This table collects our r2SCAN+D3(BJ) results for the distance to the site's neighbours and change in volume per atom of 14 point defects in crystals that contain molybdenum. We run all calculations in VASP.

```
crystal    crystal structure                      defect  mean distance to neighbours (Å)  change in volume (%)
TiMoS4                 P-6m2  In-doped, cell of 24 atoms                             2.56                   1.9
WMoTeSe3                P3m1  Ta-doped, cell of 24 atoms                             2.65                   0.7
WMoS4                  P-6m2                    2.78% Cl                             2.50                   0.1
MoSeS                 P6_3mc  Br-doped, cell of 24 atoms                             2.63                   1.3
Mo2Se3S                P-3m1  Sn-doped, cell of 36 atoms                             2.64                   2.3
Mo2TeSe2S               P3m1  As-doped, cell of 36 atoms                             2.56                  −1.1
ReW2MoSe8               Pmm2   P-doped, cell of 24 atoms                             2.42                  −2.1
TiMo3Te8                  Pm                    6.25% Bi                             2.90                   0.3
Mo4Te3S5                P3m1  Se-doped, cell of 48 atoms                             2.55                   0.5
WMoSe4                 P-6m2  Ta-doped, cell of 24 atoms                             2.56                   0.6
NbMoSe3S                P3m1                      25% Ta                             2.52                   0.1
VMoS4                  P-6m2  Sb-doped, cell of 24 atoms                             2.50                   3.9
MoTeS                     Pm                    12.5% Bi                             2.85                  −0.3
MoSnS4                 P-6m2  Sb-doped, cell of 24 atoms                             2.58                   0.3
```

P-doped ReW2MoSe8 gives the smallest change in volume per atom we find in this table, −2.1 %, while Sb-doped VMoS4 gives the largest change in volume per atom, 3.9 %. We find no clear link between change in volume per atom and distance to the site's neighbours here.